## Crystals of space group Imm2: volume per atom, Young's modulus and density

The table lists volume per atom, Young's modulus and density for 13 crystals of space group Imm2. All values are calculated with PET-OMAD-S in UPET 0.3.1.

| crystal | volume per atom (Å³) | Young's modulus (GPa) | density (g/cm³) |
|---|---|---|---|
| NbVAsP | 15.1 | 240.05 | 6.9 |
| Al5AsP4 | 20.9 | 104.97 | 2.6 |
| ZrHfSi2SeS | 17.1 | 193.09 | 7.1 |
| BeCd2SeS2 | 21.8 | 63.76 | 4.8 |
| GaIn4As5 | 27.1 | 67.73 | 5.5 |
| Mg4Cd4Te3SeS4 | 27.5 | 38.79 | 4.3 |
| Ge4Sn2Pb3C | 27.4 | 56.03 | 7.1 |
| GaIn4N5 | 14.6 | 149.49 | 6.8 |
| Al2BAs2P | 18.6 | 127.14 | 3.7 |
| Al3Sb2As | 26.9 | 78.17 | 4.1 |
| W5MoN6 | 10.1 | 313.41 | 15.1 |
| GaIn4Sb5 | 33.3 | 52.70 | 5.7 |
| GaIn4P5 | 24.3 | 83.08 | 4.7 |

- Mostly, a crystal with a higher Young's modulus has a smaller volume per atom.
- For Al3Sb2As the Young's modulus is higher than for BeCd2SeS2 (78.17 GPa, 63.76 GPa), but the volume per atom is larger (26.9 Å³, 21.8 Å³).
- W5MoN6 has the highest Young's modulus (313.41 GPa), and Mg4Cd4Te3SeS4 has the lowest Young's modulus (38.79 GPa).